Calculated elastic constant C11, elastic constant C33 and density of crystals of three elements

Below are the elastic constant C11, elastic constant C33 and density of 15 crystals of three elements. None of these numbers comes from experiment. They were all calculated in MACE 0.3.16 at the MACE-MPA-0 level.

| crystal | C11 (GPa) | C33 (GPa) | density (g/cm³) |
|---|---|---|---|
| ZrRu2W (P4/mmm) | 323 | 321.3 | 11.96 |
| Ta2Co7Mo4 (R3m) | 343 | 373.1 | 11.42 |
| HfNbN (P3m1) | 380 | 346.2 | 10.93 |
| Zr2Co3Os (R-3m) | 268 | 277.2 | 10.38 |
| Co4AgRh (P-6) | 228 | 282.7 | 9.60 |
| FeCo2Ni (P3m1) | 274 | 349.4 | 8.56 |
| TiNbCo6 (P-6m2) | 343 | 321.4 | 8.50 |
| Fe2CoNi (I4/mmm) | 188 | 186.8 | 8.28 |
| VMoP2 (P-6m2) | 279 | 147.5 | 6.27 |
| KLuTe2 (R-3m) | 54 | 45.9 | 5.58 |
| Sc2Ni3S2 (R-3m) | 158 | 120.4 | 5.18 |
| TaNbS8 (P422) | 120 | 140.7 | 4.60 |
| MgTiN2 (I-42d) | 213 | 170.7 | 3.26 |
| BaLi4N2 (I4_1/amd) | 91 | 105.4 | 3.02 |
| Mg4As2Se (P-6m2) | 65 | 73.3 | 2.78 |

- For HfNbN the elastic constant C11 is 380 GPa. No crystal in the table goes above that. For KLuTe2 it is 54 GPa, and none goes below.
- There is a trend here. As the elastic constant C11 goes up, the elastic constant C33 tends to go up too. Expect some exceptions.
- Here is a case that breaks the rule. VMoP2 has an elastic constant C11 of 279 GPa, Co4AgRh one of 228 GPa. So the elastic constant C11 is higher for VMoP2. Its elastic constant C33 is 147.5 GPa, though, and that is lower than 282.7 GPa for Co4AgRh.
- The elastic constant C11 of FeCo2Ni is 274 GPa. That of VMoP2 is 279 GPa, almost the same. The elastic constant C33 values are 349.4 GPa and 147.5 GPa. These differ clearly.